Below are the surface energy and work function of 20 films that contain thorium. All values were calculated with r2SCAN in VASP.

| crystal | crystal structure | film | surface energy (J/m²) | work function (eV) |
|---|---|---|---|---|
| ThB12(001) | Fm-3m | 3.8 Å | 3.384 | 4.981 |
| ThOs2Si2(100) | I4/mmm | 6.3 Å | 2.475 | 4.281 |
| ThB6(311) | Pm-3m | 3.7 Å | 2.247 | 3.889 |
| ThRh2Si2(100) | I4/mmm | 8.1 Å | 1.845 | 4.083 |
| ThRu2Ge2(100) | I4/mmm | 4.2 Å | 1.778 | 4.405 |
| ThCu2Si2(100) | I4/mmm | 6.1 Å | 1.736 | 4.229 |
| ThRh2(10-10) | P6_3/mmc | 12.1 Å | 1.619 | 3.310 |
| Th3Si2(101) | P4/mbm | 3.6 Å | 1.611 | 3.071 |
| ThOsSi3(100) | I4mm | 10.5 Å | 1.592 | 4.132 |
| Th2Ga(100) | I4/mcm | 11.2 Å | 1.548 | 2.800 |
| ThInNi(10-10) | P-62m | 6.3 Å | 1.519 | 2.992 |
| Th2SiGe(010) | Pmc2_1 | 5.9 Å | 1.458 | 3.146 |
| ThRhSi3(100) | I4mm | 4.2 Å | 1.359 | 4.385 |
| Th2Cu(101) | I4/mcm | 6.7 Å | 1.291 | 3.181 |
| ThGaSi(100) | I-4m2 | 4.2 Å | 1.260 | 3.621 |
| ThHg2(11-20) | P6_3/mmc | 4.8 Å | 0.981 | 3.999 |
| ThCd3(0001) | P6_3/mmc | 4.9 Å | 0.949 | 3.923 |
| ThSb(001) | rock salt | 9.4 Å | 0.662 | 3.196 |
| ThSbTe(100) | P4/nmm | 4.4 Å | 0.631 | 4.505 |
| ThBiSe(101) | P4/nmm | 11.6 Å | 0.463 | 3.937 |

Among these crystals, the surface energy is highest for ThB12(001) (3.384 J/m²) and lowest for ThBiSe(101) (0.463 J/m²). No clear connection between the work function and the surface energy can be seen in this table.